For 9 crystals of space group Im-3 that contain oxygen we computed the formation energy, maximum atomic spin moment and volume per atom at the PBE+U level in VASP 6.6.1. The results are given in the following table. The mean atomic mass is not a calculated result. It follows directly from the formula.

```
crystal      formation energy (eV/atom)  mean atomic mass (u)  max. spin moment of an atom (μB)  volume per atom (Å³)
LiCo3Pt4O12                       -1.09                    58                               2.4                 10.81
Cr3Sn4PbO12                       -1.98                    52                               3.7                 12.36
LaCo4Ni3O12                       -1.48                    37                               1.8                  9.84
BaMn3Co4O12                       -1.69                    36                               4.0                 10.32
SrMn4Cu3O12                       -1.71                    34                               3.8                 10.33
YFe4Ni3O12                        -1.64                    34                               4.2                 10.38
YCr3Co4O12                        -1.85                    34                               3.0                  9.49
CaMn3Co4O12                       -1.74                    32                               4.0                  9.87
YAl4Ni3O12                        -2.55                    28                               1.2                  9.24
```

Looking at the volume per atom, Cr3Sn4PbO12 comes out on top with 12.36 Å³, and YAl4Ni3O12 comes last with 9.24 Å³. Broadly speaking, the crystals whose mean atomic mass is higher are also the ones whose volume per atom is larger. For LaCo4Ni3O12 against SrMn4Cu3O12 it works the other way: the higher mean atomic mass belongs to LaCo4Ni3O12 (37 u against 34 u), but the volume per atom of LaCo4Ni3O12 is smaller (9.84 Å³ against 10.33 Å³).